Listed below are substitution energy, gap between filled and empty levels and distance to the site's neighbours for 7 point defects in crystals that contain calcium. None of the values is measured, since all come from r2SCAN calculations in the unnamed plane-wave code.

```
crystal	crystal structure	defect	substitution energy (eV)	gap between filled and empty levels (eV)	mean distance to neighbours (Å)
CaF2	fluorite	Cd-doped, cell of 48 atoms	5.3	7.004	2.35
CaSeO4	I4_1/a	N-doped, cell of 24 atoms	4.6	1.783	1.74
CaFe2Si4O12	C2	N-doped, cell of 38 atoms	4.7	1.062	1.72
Ca3SiO	Imma	S-doped, cell of 30 atoms	3.4	0.548	2.60
Ca3LiMgB3N6	R-3m	O-doped, cell of 28 atoms	-1.5	0.542	1.35
CaZnC2O6	R-3	Ga-doped, cell of 40 atoms	2.9	0.000	1.81
Ca2Sn3O8	C2/m	Ga-doped, cell of 26 atoms	1.8	0.000	2.00
```

Crystals with a larger gap between filled and empty levels tend to have a higher substitution energy. A counterexample is found in O-doped Ca3LiMgB3N6 and Ga-doped CaZnC2O6. With 0.542 eV against 0.000 eV, O-doped Ca3LiMgB3N6 has the larger gap between filled and empty levels. With -1.5 eV against 2.9 eV, its substitution energy is still lower than that of Ga-doped CaZnC2O6. Cd-doped CaF2 shows the highest substitution energy in the table, with 5.3 eV. O-doped Ca3LiMgB3N6 lies at the other end, with -1.5 eV. Each defect is taken as neutral. Its energy is defined for atoms exchanged with the pure elements.